### Results: energy above the bulk and layer spacing for sheets that contain selenium

The table below lists the energy above the bulk and layer spacing of 13 sheets that contain selenium, which I calculated with PBE+D3(BJ) in Quantum ESPRESSO.

```
crystal          form  energy above the bulk (J/m²)  layer spacing (Å)
CuSe         3 layers                         0.797              5.270
GeSe2        2 layers                         0.390              5.932
GeSnSe4      3 layers                         0.388              5.950
SnSe2        3 layers                         0.383              6.020
Sn4Te3SeS4   2 layers                         0.415              6.165
GaSe         4 layers                         0.317              7.978
Al2SeS       3 layers                         0.294              8.009
GaInSe2      3 layers                         0.329              8.118
Al2TeSe      3 layers                         0.312              8.302
BiSbSe3      2 layers                         0.427              9.468
Bi2TeSeS     2 layers                         0.460              9.616
InSbTe2Se    2 layers                         0.496              9.632
InSb3Te3Se3  2 layers                         0.451              9.682
```

In this set, knowing the energy above the bulk of a crystal tells me little about its layer spacing. I get the highest energy above the bulk for CuSe, at 0.797 J/m², and the lowest energy above the bulk for Al2SeS, at 0.294 J/m².